## Mean nearest-neighbour distance, density and band gap of crystals that contain sulfur

The table lists the mean nearest-neighbour distance, density and band gap of 15 crystals that contain sulfur. All values were calculated with PBEsol in GPAW.

```
crystal             mean nearest-neighbour distance (Å)  density (g/cm³)  band gap (eV)
NaSbS2 (C2/m)                                    2.5964              3.9           0.23
Mg2Zn4Se3S3 (P3m1)                               2.3937              4.1           1.62
MgCd2S3 (P3m1)                                   2.4816              4.0           1.49
Pb4Se3S (Pm-3m)                                  3.0238              8.2           0.00
Ti6SeS5 (P-6m2)                                  2.4594              5.0           0.00
ZnCd2S3 (C2)                                     2.3911              4.7           1.24
YGaCu2S4 (I-4)                                   2.3381              4.2           1.33
Ge2SnS3 (Immm)                                   2.6748              4.9           0.00
Sn5TeS4 (I4/m)                                   2.7806              5.6           0.00
YInSeS (R3m)                                     2.8346              5.0           0.51
Ga3Te2S (P-3m1)                                  2.7586              6.3           0.00
Cd3HgS4 (P-43m)                                  2.5234              5.6           0.60
HfSnSe2S2 (C2)                                   2.4389              4.9           0.98
Y3AgTeSeS3 (P-6)                                 2.5471              3.5           1.61
Ge2SeS (R-3m)                                    2.7030              5.3           0.00
```

When the crystals are compared, a higher density is usually matched by a smaller band gap. Against this tendency, the band gap of Cd3HgS4 (0.60 eV) is larger than that of Ge2SnS3 (0.00 eV), although Cd3HgS4 has a higher density (5.6 g/cm³ against 4.9 g/cm³). A further exception is given by ZnCd2S3 and NaSbS2. The density of ZnCd2S3 is higher, 4.7 g/cm³ compared with 3.9 g/cm³. Its band gap, however, is larger: 1.24 eV for ZnCd2S3, 0.23 eV for NaSbS2. A mean band gap of 1.15 eV is obtained for the 3 crystals that contain yttrium. The remaining crystals give 0.51 eV.

Measured band gaps are usually larger than those calculated with PBEsol.